VASP calculations at the r2SCAN level gave the volume per atom and Fermi velocity of the 11 crystals of space group R3m listed here.

```
crystal  volume per atom (Å³)  mean Fermi velocity (×10⁵ m/s)
InAuSe2                22.822                           3.337
TiNbC                  13.683                           3.472
SrTiO2                 16.485                           1.959
ZrNbCN                 11.742                           6.703
CrCdTe2                32.789                           3.673
ZrTiSi                 19.601                           2.531
AgAuSn                 20.667                           9.431
TiMoGe                 17.590                           3.495
HfVCN                  10.404                           4.087
Hf2CN                  15.091                           5.535
MgRuP2                 20.477                           3.586
```

The volume per atom is largest for CrCdTe2 (32.789 Å³) and smallest for HfVCN (10.404 Å³). Across these entries, Fermi velocity and volume per atom vary without a clear connection. The 4 crystals that contain carbon have a mean volume per atom of 12.730 Å³, the others one of 21.490 Å³.